### A comparison of ionisation energy, surface energy, mean nearest-neighbour distance and minimum direct gap in films with (101) faces

The table gives calculated values of the ionisation energy, surface energy, mean nearest-neighbour distance and minimum direct gap for 14 films with (101) faces. The calculations were done in VASP with r2SCAN.

| crystal | crystal structure | film | ionisation energy (eV) | surface energy (J/m²) | mean nearest-neighbour distance (Å) | minimum direct gap (eV) |
|---|---|---|---|---|---|---|
| MgF2(101) | rutile | 10.3 Å | 8.803 | 0.92 | 1.9426 | 7.05 |
| GeO2(101) | rutile | 4.8 Å | 8.578 | 1.23 | 1.7381 | 4.04 |
| NaReO4(101) | I4_1/a | 9.8 Å | 7.438 | 0.23 | 1.8488 | 4.09 |
| ZnGa2S4(101) | I-42m | 9.3 Å | 6.585 | 0.63 | 2.2209 | 2.54 |
| CaWO4(101) | I4_1/a | 14.2 Å | 6.379 | 0.70 | 1.8917 | 4.56 |
| TeO2(101) | P4_12_12 | 8.1 Å | 6.288 | 0.39 | 1.8841 | 2.79 |
| ZnIn2Se4(101) | I-42m | 10.2 Å | 6.032 | 0.51 | 2.4764 | 1.46 |
| PtS(101) | P4_2/mmc | 15.1 Å | 5.624 | 0.92 | 2.2897 | 0.69 |
| Cu2HgI4(101) | I-42m | 10.8 Å | 5.391 | 0.11 | 2.5786 | 1.24 |
| Hf2N2O(101) | I4/mmm | 7.4 Å | 5.205 | 1.19 | 1.9933 | 3.45 |
| TlS(101) | I4/mcm | 10.2 Å | 5.095 | 0.31 | 2.6192 | 1.52 |
| InTlTe2(101) | I4/mcm | 10.9 Å | 5.072 | 0.36 | 2.9105 | 1.40 |
| Bi2SeO2(101) | I4/mmm | 11.1 Å | 4.780 | 0.45 | 2.3420 | 1.90 |
| Na4SeS(101) | P4/mmm | 11.5 Å | 4.166 | 0.28 | 2.8274 | 2.82 |

- Among these crystals, the mean nearest-neighbour distance is largest for InTlTe2(101) (2.9105 Å) and smallest for GeO2(101) (1.7381 Å).
- When the crystals are compared, those with a higher ionisation energy usually show a smaller mean nearest-neighbour distance, though there may be exceptions.
- ZnIn2Se4(101) and Hf2N2O(101) go against this tendency. ZnIn2Se4(101) has the higher ionisation energy of the two (6.032 eV against 5.205 eV), but its mean nearest-neighbour distance (2.4764 Å) is larger than that of Hf2N2O(101) (1.9933 Å).